### Crystals of space group P3m1: formation energy and elastic constant C13

Calculated quantities: formation energy and elastic constant C13. Set: 10 crystals of space group P3m1. Method: MACE-MPA-0. Program: MACE.

| crystal | formation energy (eV/atom) | C13 (GPa) |
|---|---|---|
| AlCuRh | −0.292 | 94.77 |
| AlCuO2 | −1.790 | 53.66 |
| SiSnC4 | 0.835 | 80.06 |
| Zr2NbAl3N6 | −1.209 | 140.99 |
| YGaInN3 | −0.425 | 83.04 |
| AlCuIr | −0.230 | 120.44 |
| CoNiMo2 | 0.227 | 123.20 |
| BaAl2SiPb | −0.167 | 31.10 |
| CoPtMo2 | 0.074 | 150.23 |
| GaIn2As3 | −0.257 | 30.97 |

From these data, no systematic connection between elastic constant C13 and formation energy can be stated. The highest elastic constant C13 in the table belongs to CoPtMo2 (150.23 GPa), the lowest to GaIn2As3 (30.97 GPa).